I calculated the band gaps of 10 crystals of space group Cmc2_1 with r2SCAN, using the unnamed code, and the table lists the results. Before these calculations I relaxed the crystal structures with a different method, PBE. Unlike the other columns, the mean atomic mass comes from the formula and not from any calculation.

| crystal | band gap (eV) | mean atomic mass (u) |
|---|---|---|
| Al2BN3 | 5.257 | 17.8 |
| Na2SiO3 | 4.429 | 20.3 |
| Na2GeO3 | 3.519 | 27.8 |
| Ga3PN2 | 2.051 | 44.7 |
| TaAlO4 | 3.840 | 45.3 |
| ScTaO4 | 3.931 | 48.3 |
| TaVO4 | 1.208 | 49.3 |
| NiRu3 | 0.000 | 90.5 |
| In3SbAsP | 0.000 | 95.4 |
| In3Sb2As | 0.000 | 110.5 |

- Where one crystal has a higher mean atomic mass than another, its band gap is usually smaller.
- Compare ScTaO4 and Na2GeO3. Although the mean atomic mass of ScTaO4 (48.3 u) is higher than that of Na2GeO3 (27.8 u), the band gap of ScTaO4 (3.931 eV) is larger than that of Na2GeO3 (3.519 eV).
- Averaged over the 5 crystals that contain oxygen, the band gap comes to 3.385 eV, against 1.462 eV for the rest.